## Niobium vacancies in crystals that contain boron and their density of states near the Fermi level and defect formation energy

The table below lists the density of states near the Fermi level and defect formation energy of 6 niobium vacancies in crystals that contain boron, as calculated with r2SCAN in the unnamed code.

```
crystal  crystal structure                                       defect  DOS within 0.4 eV of the Fermi level (states/eV per atom)  defect formation energy (eV)
TiNbB4              P6/mmm                 Nb vacancy, cell of 53 atoms                                                       0.20                         2.264
NbB2                P6/mmm                 Nb vacancy, cell of 23 atoms                                                       0.24                         1.864
Nb6BC3                Amm2   Nb vacancy (site 4 of 4), cell of 29 atoms                                                       0.38                         3.125
TiNbB2                Amm2                 Nb vacancy, cell of 27 atoms                                                       0.43                         5.194
Nb5Ge3B           P6_3/mcm  Nb vacancy (17-fold site), cell of 35 atoms                                                       0.44                         2.787
ScNbB2              Pmn2_1                 Nb vacancy, cell of 31 atoms                                                       0.52                         4.417
```

A higher defect formation energy is usually accompanied by a higher density of states near the Fermi level in this table. Not every pair follows the trend. The Nb vacancy in TiNbB4, whose defect formation energy is higher than that of the Nb vacancy in NbB2 (2.264 eV versus 1.864 eV), has a density of states near the Fermi level of 0.20 states/eV per atom, which is lower than the 0.24 states/eV per atom found for the Nb vacancy in NbB2. Among the crystals in the table, the Nb vacancy in TiNbB2 has the highest defect formation energy, at 5.194 eV, while the Nb vacancy in NbB2 has the lowest, at 1.864 eV.

The defects are neutral, and their energies refer to atoms exchanged with the pure elements.